**Crystals of the Cu3Au type that contain nickel: Fermi velocity, elastic constant C12 and elastic constant C44**

Calculated quantities: Fermi velocity, elastic constant C12 and elastic constant C44. Set: 11 crystals of the Cu3Au type that contain nickel. Method: r2SCAN. Program: VASP 6.6.1.

```
crystal  mean Fermi velocity (×10⁵ m/s)  C12 (GPa)  C44 (GPa)
Mg3Ni                               7.7      54.62       60.0
Cd3Ni                               8.7      82.99       44.4
NiAg3                               5.0     113.30       50.8
ScNi3                               2.6     124.58      100.3
Ni3Sn                               1.5     144.30      108.9
Ni3Sb                               2.8     147.70       72.3
TiNi3                               2.1     158.86      129.7
NiAu3                               4.8     161.01       31.6
Ni3Au                               2.6     167.92       95.8
Co3Ni                               3.7     190.36      168.3
CoNi3                               2.4     197.92      104.3
```

Of all entries, Cd3Ni has the highest Fermi velocity, 8.7 ×10⁵ m/s, and Ni3Sn the lowest, 1.5 ×10⁵ m/s. On the whole, elastic constant C44 decreases as Fermi velocity increases. Entries with a higher Fermi velocity mostly show a lower elastic constant C44. The tendency does not hold for Co3Ni compared with CoNi3. Although the Fermi velocity of Co3Ni is higher (3.7 ×10⁵ m/s against 2.4 ×10⁵ m/s), its elastic constant C44, 168.3 GPa, is higher than the 104.3 GPa of CoNi3.